Crystals of three elements: band gap, density and mean nearest-neighbour distance

The band gap, density and mean nearest-neighbour distance shown for these 12 crystals of three elements come from PBEsol+D3(BJ) calculations run in VASP 6.6.1. The column of mean atomic mass is taken from the formula of each crystal.

```json
[
  {"crystal": "BiSbTe3 (C2/m)", "mean atomic mass (u)": 142.71, "band gap (eV)": 0.00, "density (g/cm³)": 7.7, "mean nearest-neighbour distance (Å)": 3.013},
  {"crystal": "In4As3P (Amm2)", "mean atomic mass (u)": 89.38, "band gap (eV)": 0.00, "density (g/cm³)": 5.6, "mean nearest-neighbour distance (Å)": 2.569},
  {"crystal": "LuInN2 (P4/mmm)", "mean atomic mass (u)": 79.45, "band gap (eV)": 0.00, "density (g/cm³)": 10.4, "mean nearest-neighbour distance (Å)": 2.327},
  {"crystal": "Hg5TeSe4 (I-4m2)", "mean atomic mass (u)": 144.64, "band gap (eV)": 0.00, "density (g/cm³)": 8.2, "mean nearest-neighbour distance (Å)": 2.653},
  {"crystal": "ZnCdO2 (P4/mmm)", "mean atomic mass (u)": 52.45, "band gap (eV)": 0.00, "density (g/cm³)": 7.7, "mean nearest-neighbour distance (Å)": 2.243},
  {"crystal": "AlBP2 (P-4m2)", "mean atomic mass (u)": 24.93, "band gap (eV)": 0.42, "density (g/cm³)": 2.7, "mean nearest-neighbour distance (Å)": 2.094},
  {"crystal": "Al2BAs3 (P3m1)", "mean atomic mass (u)": 48.26, "band gap (eV)": 0.46, "density (g/cm³)": 4.1, "mean nearest-neighbour distance (Å)": 2.250},
  {"crystal": "AlGa2As3 (P3m1)", "mean atomic mass (u)": 65.20, "band gap (eV)": 0.91, "density (g/cm³)": 4.9, "mean nearest-neighbour distance (Å)": 2.429},
  {"crystal": "GeSnO4 (Cmmm)", "mean atomic mass (u)": 42.56, "band gap (eV)": 0.97, "density (g/cm³)": 6.6, "mean nearest-neighbour distance (Å)": 1.931},
  {"crystal": "LiBeP (P4/nmm)", "mean atomic mass (u)": 15.64, "band gap (eV)": 1.03, "density (g/cm³)": 2.1, "mean nearest-neighbour distance (Å)": 2.292},
  {"crystal": "Al2AsP (P-4m2)", "mean atomic mass (u)": 39.96, "band gap (eV)": 1.06, "density (g/cm³)": 3.1, "mean nearest-neighbour distance (Å)": 2.380},
  {"crystal": "SrSnO3 (Imma)", "mean atomic mass (u)": 50.87, "band gap (eV)": 2.03, "density (g/cm³)": 6.5, "mean nearest-neighbour distance (Å)": 2.135}
]
```

Crystals that contain oxygen, 3 in number, average 1.00 eV in band gap. The remaining ones average 0.43 eV. As a rule, the band gap is smaller where the mean atomic mass is higher, with some exceptions. One exception is SrSnO3. It has a higher mean atomic mass than AlBP2, 50.87 u against 24.93 u, but a larger band gap, 2.03 eV against 0.42 eV.